**Shear modulus, Poisson's ratio, density and longitudinal speed of sound for a set of crystals of space group Pmmm**

This table gives the shear modulus, Poisson's ratio, density and longitudinal speed of sound for 10 crystals of space group Pmmm. The values come from calculations with PBEsol, done in VASP 6.6.1.

```
crystal    shear modulus (GPa)  Poisson's ratio  density (g/cm³)  longitudinal speed of sound (km/s)
KMgHBr2                  17.46             0.25              3.3                               4.018
SrCaAsCl                 27.08             0.22              3.6                               4.586
TiSi3O8                 169.37             0.24              4.2                              10.819
Si2GeSnO8               137.18             0.26              5.6                               8.779
Ge4TeSe2S                46.86             0.21              5.7                               4.699
Sn4TeSe2S                24.97             0.30              6.2                               3.793
Pb4TeSe2S                28.83             0.27              8.2                               3.330
TiTaCoRu                 81.36             0.34             11.3                               5.437
Ta2AlCu                  71.73             0.33             12.1                               4.775
Ta2CoNi                  57.91             0.39             14.5                               4.640
```

Most crystals with a higher longitudinal speed of sound also have a higher shear modulus. The rule is not strict. KMgHBr2 and Pb4TeSe2S go against this tendency. The longitudinal speed of sound of KMgHBr2 is higher, 4.018 km/s against 3.330 km/s. Yet its shear modulus is lower, 17.46 GPa against 28.83 GPa.